The following values of the elastic constant C33 and elastic constant C11 refer to 9 crystals that contain arsenic and were obtained from PBEsol calculations performed with the unnamed code.

```json
[
  {"crystal": "ScZnAsSe", "structure": "R3m", "C33 (GPa)": 106.63, "C11 (GPa)": 73.96},
  {"crystal": "K2ZnCdAs2", "structure": "P-6m2", "C33 (GPa)": 32.40, "C11 (GPa)": 90.44},
  {"crystal": "Ga4SbAsP2", "structure": "R3m", "C33 (GPa)": 143.26, "C11 (GPa)": 91.67},
  {"crystal": "Ga7Sb3As4", "structure": "R3m", "C33 (GPa)": 121.58, "C11 (GPa)": 109.37},
  {"crystal": "Cu3AsS4", "structure": "I-42m", "C33 (GPa)": 111.32, "C11 (GPa)": 113.32},
  {"crystal": "BeCdSi2As4", "structure": "I-4", "C33 (GPa)": 112.96, "C11 (GPa)": 113.76},
  {"crystal": "Ni2SbAs", "structure": "P-6m2", "C33 (GPa)": 212.36, "C11 (GPa)": 199.66},
  {"crystal": "AlWAsC", "structure": "P3m1", "C33 (GPa)": 180.67, "C11 (GPa)": 219.01},
  {"crystal": "Ti2V2Si4As3P", "structure": "I4mm", "C33 (GPa)": 324.90, "C11 (GPa)": 356.15}
]
```

The elastic constant C11 ranges from 73.96 GPa for ScZnAsSe to 356.15 GPa for Ti2V2Si4As3P. The elastic constant C11 and the elastic constant C33 tend to increase together: where the elastic constant C11 is higher, the elastic constant C33 is mostly higher too. Cu3AsS4 and Ga4SbAsP2 illustrate that the relation is not strict: Cu3AsS4 has the higher elastic constant C11 of the two (113.32 GPa against 91.67 GPa), yet the lower elastic constant C33 (111.32 GPa against 143.26 GPa).